## Calculated volume per atom, band gap and density of crystals that contain arsenic

We calculated the volume per atom, band gap and density of 8 crystals that contain arsenic with PBE, using SIESTA, and list them in the following table.

<table>
<tr><th>crystal</th><th>structure</th><th>volume per atom (Å³)</th><th>band gap (eV)</th><th>density (g/cm³)</th></tr>
<tr><td>NiIrAs</td><td>P4/nmm</td><td>13.8</td><td>0.00</td><td>13.062</td></tr>
<tr><td>AlGaSbAs</td><td>Pm</td><td>27.1</td><td>0.15</td><td>4.496</td></tr>
<tr><td>Al6Sb3As2P</td><td>Pmm2</td><td>26.6</td><td>0.65</td><td>3.688</td></tr>
<tr><td>Al6GaAs7</td><td>I-4m2</td><td>23.8</td><td>1.50</td><td>3.763</td></tr>
<tr><td>CaAuAs</td><td>P6_3/mmc</td><td>23.2</td><td>0.00</td><td>7.456</td></tr>
<tr><td>Al2SbAs</td><td>Pmm2</td><td>27.1</td><td>0.72</td><td>3.839</td></tr>
<tr><td>BaNiPdAs2</td><td>P2_1/m</td><td>21.5</td><td>0.00</td><td>6.990</td></tr>
<tr><td>In4As3N</td><td>Cmmm</td><td>21.6</td><td>0.00</td><td>6.722</td></tr>
</table>

Across the table, a higher density generally occurs with a smaller band gap. The trend does not hold for Al6GaAs7 and Al6Sb3As2P, among others: Al6GaAs7 has the higher density of the two (3.763 g/cm³ against 3.688 g/cm³) but a larger band gap (1.50 eV against 0.65 eV). Grouping the crystals by whether they contain aluminium gives a mean band gap of 0.76 eV for the 4 that do and 0.00 eV for the others. As is usual for PBE, the calculated band gaps are likely smaller than measured ones. PBE typically overestimates volumes by a small amount, so the densities are slightly underestimated. Such calculations leave open whether all of these crystals can be made. Several are so far only on paper.